Computed surface energy and band gap for films that contain caesium

Each row is one of 11 films that contain caesium, and the columns give its surface energy and band gap as calculated with PBE using Quantum ESPRESSO.

```
crystal            crystal structure    film  surface energy (J/m²)  band gap (eV)
Cs3NbAl2C3(10-10)              P-62m   5.4 Å                  0.400            0.0
CsClO3(100)                   Pmn2_1   6.6 Å                  0.117            5.2
Cs2PdI2F4(100)                  C2/m  17.7 Å                  0.110            1.1
CsI(110)                   CsCl type   9.9 Å                  0.107            3.3
CsBSe3(001)                   P2_1/c   6.1 Å                  0.158            1.5
Cs2PtI3Cl3(11-20)                R3m   8.0 Å                  0.060            1.4
CsRbAu2Se2(010)                 Amm2  14.3 Å                  0.132            1.6
CsAu(110)                  CsCl type   9.3 Å                  0.131            1.4
Cs2S3(100)                    Cmc2_1   3.9 Å                  0.175            1.5
Cs2MoCl6(111)                  Fm-3m  18.4 Å                  0.060            0.0
CsGeCl3(11-20)                   R3m   3.9 Å                  0.078            3.5
```

There is no clear tendency between band gap and surface energy among these crystals. Take the 4 crystals that contain chlorine. Their mean surface energy is 0.079 J/m², against 0.173 J/m² for the others.